# Crystals that contain gallium compared by mean nearest-neighbour distance and density

The table lists mean nearest-neighbour distance and density for 8 crystals that contain gallium, calculated with GFN1-xTB in tblite 0.8.0. Unlike the other columns, the mean atomic mass is fixed by the formula alone.

| crystal | structure | mean atomic mass (u) | mean nearest-neighbour distance (Å) | density (g/cm³) |
|---|---|---|---|---|
| Al4GaIn3As2P6 | Cm | 53.61 | 2.41 | 3.84 |
| Al6GaAs6P | Imm2 | 50.87 | 2.41 | 3.86 |
| Al3GaSbAs2P | Cm | 56.66 | 2.41 | 4.11 |
| Al2Ga2SbAs2P | Aem2 | 62.00 | 2.43 | 4.38 |
| GaAlAs2 | C2 | 61.64 | 2.44 | 4.49 |
| Al3Ga4As7 | C2 | 63.16 | 2.44 | 4.57 |
| Ga4As3P | Amm2 | 66.83 | 2.47 | 4.70 |
| Ga2InSbN4 | P-42m | 54.01 | 2.04 | 6.35 |

No crystal in the table exceeds Ga4As3P in mean nearest-neighbour distance (2.47 Å), and none falls below Ga2InSbN4 (2.04 Å). In this table, a higher mean atomic mass usually comes with a larger mean nearest-neighbour distance. An exception: Ga2InSbN4 has a higher mean atomic mass than Al6GaAs6P (54.01 u against 50.87 u), yet its mean nearest-neighbour distance is smaller (2.04 Å against 2.41 Å).